## Table of computed longitudinal speed of sound, minimum direct gap and Debye temperature for crystals that contain cadmium

Below we give the longitudinal speed of sound, minimum direct gap and Debye temperature for 15 crystals that contain cadmium, as calculated with PBEsol in VASP.

```
crystal             longitudinal speed of sound (km/s)  minimum direct gap (eV)  elastic Debye temperature (K)
Mg4CdO5 (Immm)                                    7.77                     2.76                            690
Nb2Cd2O7 (Fd-3m)                                  6.54                     2.33                            512
MgCdC2O6 (R-3)                                    6.50                     4.55                            528
Cd2Sb2O7 (Fd-3m)                                  6.37                     0.69                            500
ZnCdGe2O6 (R3)                                    5.88                     2.04                            428
MgCdO2 (R3m)                                      5.40                     0.70                            333
Ba2CdWO6 (Fm-3m)                                  5.24                     3.27                            374
Ga2CdS4 (spinel)                                  5.10                     1.63                            301
SrCd3F8 (Pm-3m)                                   4.89                     3.45                            316
CdSnP2 (I-42d)                                    4.66                     0.36                            283
ZnCd2S3 (I-4m2)                                   4.50                     1.22                            251
Mg2Cd2TeSe3 (P3m1)                                3.75                     0.89                            189
Al2CdSe4 (I-4)                                    3.75                     2.03                            238
Mg2BeCd2Te5 (R3m)                                 3.51                     1.41                            180
ZnCd3Te4 (P-43m)                                  3.35                     0.75                            174
```

Mg4CdO5 has the highest longitudinal speed of sound in the table (7.77 km/s), and ZnCd3Te4 has the lowest longitudinal speed of sound (3.35 km/s). The longitudinal speed of sound and the Debye temperature follow a common trend: where the longitudinal speed of sound is higher, the Debye temperature is usually higher too. Nb2Cd2O7 and MgCdC2O6 illustrate a departure: the longitudinal speed of sound is 6.54 km/s for Nb2Cd2O7 and 6.50 km/s for MgCdC2O6, but the Debye temperature of Nb2Cd2O7 (512 K) is lower than that of MgCdC2O6 (528 K). We split the table into the 7 crystals that contain oxygen and the others. Their mean longitudinal speed of sound is 6.24 km/s and 4.19 km/s, respectively.